Data on density and density of states near the Fermi level for crystals that contain iodine

Calculations with PBE in VASP give the density and density of states near the Fermi level of 11 crystals that contain iodine, collected in the table.

| crystal | density (g/cm³) | DOS within 0.2 eV of the Fermi level (states/eV per atom) |
|---|---|---|
| Cd2AsI (R-3m) | 6.36 | 0.2 |
| Ni2PI (Cm) | 6.25 | 0.7 |
| GeSb2P2I2 (R3m) | 5.43 | 0.6 |
| Cs2TiWI6 (P-3m1) | 5.29 | 0.5 |
| CsHgIBr2 (P4/mmm) | 5.22 | 0.2 |
| Zn2PI (Cm) | 5.20 | 0.1 |
| MnZnPI (P3m1) | 4.91 | 0.2 |
| CaSbI (Fmmm) | 4.69 | 0.5 |
| Cs2LiGaI6 (P4/mmm) | 4.37 | 0.2 |
| K2HgSnI6 (P4/mmm) | 4.18 | 0.1 |
| CaPI (Fmmm) | 3.51 | 0.7 |

The density varies without a discernible dependence on the density of states near the Fermi level. Cd2AsI has the highest density in the table at 6.36 g/cm³, while CaPI has the lowest at 3.51 g/cm³.

Calculations of this kind do not establish whether all of these crystals can be synthesised, and some exist only on paper.